# Results for crystals of two elements: density of states near the Fermi level, volume per atom and formation energy

I ran r2SCAN calculations in VASP 6.6.1 for 15 crystals of two elements, and the table gives their density of states near the Fermi level, volume per atom and formation energy. Unlike the other columns, the mean atomic mass follows from the formula alone and needs no calculation.

| crystal | structure | DOS within 0.2 eV of the Fermi level (states/eV per atom) | volume per atom (Å³) | formation energy (eV/atom) | mean atomic mass (u) |
|---|---|---|---|---|---|
| TiSb | zinc blende | 1.2 | 30.402 | 0.136 | 85 |
| Cd7Sn | P4/mmm | 0.4 | 22.482 | 0.060 | 113 |
| Mg4Pd | Ccce | 0.4 | 21.777 | −0.162 | 41 |
| PtGe | P-3m1 | 0.4 | 20.239 | −0.168 | 134 |
| Zr3Cu | Cu3Au type | 1.2 | 19.905 | 0.067 | 84 |
| TaAs | wurtzite | 1.1 | 18.589 | 0.222 | 128 |
| WS2 | P4_2/mnm | 0.6 | 18.412 | −0.471 | 83 |
| WAs2 | I4/mcm | 0.6 | 16.805 | 0.154 | 111 |
| HfSi2 | I4/mmm | 0.6 | 15.893 | −0.277 | 78 |
| Pt3Mo2 | P-3m1 | 1.2 | 15.590 | 0.086 | 155 |
| V3Sn | P6_3/mmc | 1.2 | 15.400 | −0.062 | 68 |
| Si3C | P2_1/m | 0.1 | 15.136 | 0.661 | 24 |
| IrRe3 | I4/mmm | 0.7 | 14.550 | −0.091 | 188 |
| MoP | Pnma | 0.5 | 14.541 | −0.602 | 63 |
| CuIr | CsCl type | 1.7 | 12.880 | 0.296 | 128 |

In this table, the density of states near the Fermi level and the volume per atom show no clear relation.